### Summary of band gap, ionisation energy and electron affinity for films with (10-10) faces

The table below lists the band gap, ionisation energy and electron affinity of 14 films with (10-10) faces. All values were calculated with r2SCAN in VASP. The crystal structures had been relaxed with PBE before these calculations were run.

```
crystal            crystal structure                     film  band gap (eV)  ionisation energy (eV)  electron affinity (eV)
C(10-10)                    P6_3/mmc          4.4 Å, H-capped          3.049                   3.676                   0.627
Sc2InN3(10-10)                 P-3m1                    8.5 Å          0.398                   3.759                   3.360
Zn4TeS3(10-10)                     –  13 Å, Te at the surface          1.159                   4.661                   3.503
BP(10-10)                   wurtzite                   13.9 Å          0.689                   5.112                   4.423
SiC(10-10)                  wurtzite         10.7 Å, H-capped          3.156                   5.139                   1.983
AlGa2In3N6(10-10)               P31m                    5.1 Å          0.860                   5.399                   4.538
TiTl2As2S6(10-10)                P-3                   17.2 Å          1.297                   5.662                   4.365
Zn4S3O(10-10)                      –   13 Å, O at the surface          2.103                   5.796                   3.693
CdSe(10-10)                 wurtzite                    7.6 Å          1.702                   5.980                   4.277
AlP(10-10)                  wurtzite                    6.7 Å          2.159                   6.011                   3.852
ZnO(10-10)                  wurtzite                    5.7 Å          1.669                   6.063                   4.394
MgTe(10-10)                 wurtzite                   12.0 Å          3.003                   6.104                   3.101
LiCl(10-10)                 wurtzite                   10.2 Å          6.490                   7.845                   1.355
Rb2SnF6(10-10)                 P-3m1                   10.7 Å          6.221                   7.907                   1.686
```

The band gap and the electron affinity mostly move in opposite directions. A crystal with a larger band gap usually has a smaller electron affinity. One exception: ZnO(10-10) has a larger band gap than Sc2InN3(10-10) (1.669 eV against 0.398 eV), while the electron affinity of ZnO(10-10) is larger (4.394 eV against 3.360 eV). C(10-10) and MgTe(10-10) have nearly the same band gap (3.049 eV and 3.003 eV), yet their values of electron affinity differ clearly: 0.627 eV and 3.101 eV. Of the crystals in the table, AlGa2In3N6(10-10) has the largest electron affinity, at 4.538 eV, and C(10-10) has the smallest, at 0.627 eV.